### Table of Poisson's ratio, mean nearest-neighbour distance, shear modulus and Debye temperature for crystals of space group Pmn2_1

Listed below are 6 crystals of space group Pmn2_1 and their Poisson's ratio, mean nearest-neighbour distance, shear modulus and Debye temperature, each computed in the unnamed plane-wave code with PBEsol.

```
crystal  Poisson's ratio  mean nearest-neighbour distance (Å)  shear modulus (GPa)  elastic Debye temperature (K)
WMoC               0.278                                 2.10                  174                          523.0
FePI               0.222                                 2.34                   71                          411.3
AgBiPCl            0.313                                 2.52                   18                          191.6
FeSbI              0.207                                 2.52                   62                          331.2
FeAsI              0.214                                 2.41                   68                          371.0
HfSiO4             0.278                                 1.86                  127                          635.2
```

An inverse relation between Debye temperature and mean nearest-neighbour distance is observed: a higher Debye temperature mostly goes with a smaller mean nearest-neighbour distance.